Below are the band gap and lattice parameter b of 14 crystals of space group P2/m that contain tin. We calculated them with PBEsol, using SIESTA 5.4.2.

| crystal | band gap (eV) | b (Å) |
|---|---|---|
| Si3SnO8 | 2.6 | 2.840 |
| Si2GeSnO8 | 2.0 | 2.902 |
| Cu4SiSnO8 | 0.0 | 2.927 |
| Mg4SiSnO8 | 3.3 | 2.979 |
| Cd4SiSnO8 | 0.6 | 3.091 |
| Zr2GeSnO8 | 1.5 | 3.174 |
| GeSn3O8 | 0.3 | 3.193 |
| HfSn3O8 | 1.1 | 3.244 |
| Ni2CuPdSn4 | 0.0 | 4.020 |
| Ni2CuAgSn4 | 0.0 | 4.039 |
| Ni2CuAuSn4 | 0.0 | 4.061 |
| CuAu3Sn4 | 0.0 | 4.327 |
| InAu2PdSn4 | 0.0 | 4.338 |
| Sn6Te5Se | 0.0 | 4.437 |

Sn6Te5Se has the largest lattice parameter b in the table, at 4.437 Å. Si3SnO8 has the smallest lattice parameter b, at 2.840 Å. Compare the lattice parameter b with the band gap. In most cases the crystal whose lattice parameter b is larger has the smaller band gap. HfSn3O8 is an exception. Its lattice parameter b is larger than that of Cu4SiSnO8 (3.244 Å against 2.927 Å). Yet its band gap is larger: 1.1 eV against 0.0 eV. Take the averages. The 8 crystals that contain oxygen come to 3.044 Å in lattice parameter b, and the rest to 4.204 Å.